Below you'll find surface energy and minimum direct gap of 7 films that contain arsenic, as calculated with PBEsol in GPAW.

```
crystal,crystal structure,film,surface energy (J/m²),minimum direct gap (eV)
Ga4As3P(010),Cm,4.0 Å,0.58,1.780
RuAs2(010),Pnnm,12.3 Å,1.65,0.348
Ga3SbAs2(11-20),P3m1,4.1 Å,0.49,1.529
AlGaInAs3(110),C222_1,16.5 Å,1.13,0.378
In3Sb2As(100),I-4m2,4.5 Å,0.40,0.863
AlAs(11-20),wurtzite,10.0 Å,0.74,1.667
NaAsF6(001),Fm-3m,8.1 Å,0.08,5.284
```

There is a tendency for minimum direct gap and surface energy to move in opposite directions: where the minimum direct gap is larger, the surface energy is usually lower. Ga4As3P(010) goes against this: its minimum direct gap is larger than that of In3Sb2As(100) (1.780 eV against 0.863 eV), yet its surface energy is higher, 0.58 J/m² against 0.40 J/m². RuAs2(010) has the highest surface energy here (1.65 J/m²), and NaAsF6(001) the lowest (0.08 J/m²).